Here are mean nearest-neighbour distance and minimum direct gap for 18 crystals that contain arsenic. The calculations used r2SCAN and were carried out in VASP. Unlike the other columns, the mean atomic mass needs no calculation. It is fixed by the formula.

\begin{tabular}{lrrrr}
\hline
crystal & structure & mean nearest-neighbour distance (Å) & mean atomic mass (u) & minimum direct gap (eV) \\
\hline
B4AsP2N & Amm2 & 1.80 & 24 & 0.175 \\
B2AsP & Cm & 1.99 & 32 & 1.573 \\
GaB2As2P & P3m1 & 2.08 & 45 & 1.577 \\
Al3InAs2N2 & P-4m2 & 2.16 & 47 & 0.799 \\
GaInBAs3 & Imm2 & 2.34 & 70 & 0.292 \\
Al2Ga4As3P3 & Pm & 2.39 & 54 & 1.675 \\
Al3GaIn2As3P3 & Cm & 2.42 & 58 & 1.799 \\
Al7As6P & R3 & 2.43 & 48 & 2.359 \\
AlGa5As6 & P3m1 & 2.45 & 69 & 1.073 \\
AlGa2As3 & Imm2 & 2.45 & 65 & 1.452 \\
Al7GaAs8 & P-4m2 & 2.46 & 54 & 1.792 \\
AlCdAsSe & R3m & 2.48 & 73 & 1.606 \\
ScAlGaInAs4 & Pm & 2.51 & 70 & 0.983 \\
In3As2P & P3m1 & 2.60 & 88 & 0.331 \\
In4As3P & Amm2 & 2.60 & 89 & 0.275 \\
Mg3AsP & Cmme & 2.61 & 36 & 1.022 \\
LiAsSe2 & R-3m & 2.72 & 60 & 1.410 \\
BaMg2As2 & I4/mmm & 2.85 & 67 & 1.438 \\
\hline
\end{tabular}

No clear trend links mean atomic mass and minimum direct gap in these data. For the 6 crystals that contain indium, the minimum direct gap averages 0.746 eV. For all others it averages 1.429 eV. The minimum direct gap ranges from 0.175 eV for B4AsP2N to 2.359 eV for Al7As6P.